Crystals that contain gadolinium compared by maximum atomic spin moment, degree of spin polarisation near the Fermi level and density of states near the Fermi level

I calculated the maximum atomic spin moment, degree of spin polarisation near the Fermi level and density of states near the Fermi level for 6 crystals that contain gadolinium with PBEsol+U, using ABINIT, and put the results in the table below. The crystal structures were relaxed beforehand with a different method, PBEsol. The mean atomic mass doesn't come out of the calculations at all. It is fixed by the formula.

| crystal | structure | max. spin moment of an atom (μB) | mean atomic mass (u) | degree of spin polarisation (%) | DOS within 0.2 eV of the Fermi level (states/eV per atom) |
|---|---|---|---|---|---|
| GdN | rock salt | 7.03 | 85.6 | 90 | 0.045 |
| GdRu2Si2 | I4/mmm | 7.07 | 83.1 | 7 | 0.503 |
| GdOs2Si2 | I4/mmm | 7.06 | 118.8 | 8 | 0.557 |
| LiGdAg2 | P4/mmm | 7.21 | 95.0 | 15 | 0.567 |
| GdAg | CsCl type | 7.20 | 132.6 | 28 | 0.974 |
| GdCd | CsCl type | 7.24 | 134.8 | 70 | 1.746 |

At the top end for maximum atomic spin moment is GdCd with 7.24 μB. At the bottom is GdN with 7.03 μB. Going up in density of states near the Fermi level, the maximum atomic spin moment mostly goes up as well: a higher density of states near the Fermi level tends to come with a larger maximum atomic spin moment. It doesn't hold for GdOs2Si2 and GdRu2Si2. With 0.557 states/eV per atom against 0.503 states/eV per atom, GdOs2Si2 has the higher density of states near the Fermi level of the two, yet its maximum atomic spin moment (7.06 μB) is smaller than that of GdRu2Si2 (7.07 μB).